The table lists the mean nearest-neighbour distance and work function of 12 sheets that contain zirconium, calculated with PBE+D3(BJ) in the unnamed plane-wave code.

| crystal | form | mean nearest-neighbour distance (Å) | work function (eV) |
|---|---|---|---|
| ZrHfTe2Se2 | 4 layers | 2.741 | 4.94 |
| ZrSe3 | 2 layers | 2.563 | 5.14 |
| ZrSnSe4 | single layer | 2.702 | 5.82 |
| ZrTiTe4 | 2 layers | 2.796 | 4.88 |
| Zr2HfTaS8 | 2 layers | 2.498 | 5.30 |
| ZrTe2 | 2 layers | 2.891 | 4.88 |
| Zr3SnS8 | 2 layers | 2.568 | 6.51 |
| Zr4Te6SeS | single layer | 2.752 | 4.88 |
| ZrTi2SnTe8 | single layer | 2.802 | 4.94 |
| ZrHfTaSe6 | 2 layers | 2.630 | 4.96 |
| ZrHf2Nb2S10 | single layer | 2.506 | 5.71 |
| ZrTiSe4 | 2 layers | 2.587 | 5.34 |

ZrSe3 and Zr3SnS8 have nearly the same mean nearest-neighbour distance (2.563 Å and 2.568 Å) but clearly different work functions (5.14 eV and 6.51 eV). There is a general tendency for the work function to be smaller in crystals where the mean nearest-neighbour distance is larger.

Compare ZrSnSe4 and ZrSe3: the mean nearest-neighbour distance of ZrSnSe4 is larger (2.702 Å against 2.563 Å), while its work function of 5.82 eV is larger than the 5.14 eV of ZrSe3. Zr3SnS8 and Zr2HfTaS8 form a further exception. Zr3SnS8's mean nearest-neighbour distance is larger, at 2.568 Å against 2.498 Å, and still its work function is larger: 6.51 eV against 5.30 eV for Zr2HfTaS8. The 3 crystals that contain tin have a mean work function of 5.76 eV, the others one of 5.11 eV.